Table of distance to the site's neighbours and change in volume per atom for point defects in crystals that contain ruthenium

Please find below the distance to the site's neighbours and change in volume per atom of 19 point defects in crystals that contain ruthenium, which I calculated with r2SCAN in the unnamed code.

```
crystal,crystal structure,defect,mean distance to neighbours (Å),change in volume (%)
TiRu,CsCl type,25% Mn,2.64,-1.79
Ru2PS2Br,P2_1,"Se-doped, cell of 24 atoms",2.48,-1.25
Ba4LaRu3O12,C2/m,"Fe-doped, cell of 40 atoms",1.93,-0.68
Al6Ni3PtRu2,P4/mmm,"Fe-doped, cell of 48 atoms",2.69,-0.60
ZrRuP,Pnma,25% Hf,2.85,-0.55
Mg3Sc2Ru,P4/mmm,"Li-doped, cell of 54 atoms",3.13,-0.03
TiNbAl2Ru4,R-3m,"Ta-doped, cell of 32 atoms",2.64,-0.03
NiRuSi2,P2_1,12.5% Ir,2.65,0.17
AlGa5Ru6,Pmmm,16.7% Cu,2.67,0.17
Pt3Ru5,Pmm2,8.33% Au,2.77,0.48
Ta6NbCu2Ru5,Pm,"Au-doped, cell of 28 atoms",2.90,0.65
LaRu3Si2,P6/mmm,25% Ga,2.51,0.77
VRu,CsCl type,"W-doped, cell of 32 atoms",2.73,1.02
Ru,hcp,"Hf-doped, cell of 36 atoms",2.74,1.32
SrRu2O6,P-31m,"Ir-doped, cell of 27 atoms",1.95,1.35
RuO2,rutile,12.5% Cd,2.19,3.43
Ru2O3,C2/c,16.7% F,2.19,3.95
RuSe2,Pa-3,"Sb-doped, cell of 24 atoms",2.76,5.69
BaRu2O6,P-31m,16.7% Cl,2.53,7.90
```

At 7.90 %, the change in volume per atom of BaRu2O6 with 16.7% Cl is the largest in the table. That of TiRu with 25% Mn, at -1.79 %, is the smallest. There is no evident connection between the change in volume per atom and the distance to the site's neighbours among these crystals. The 5 crystals that contain oxygen have a mean change in volume per atom of 3.19 %, the others one of 0.43 %.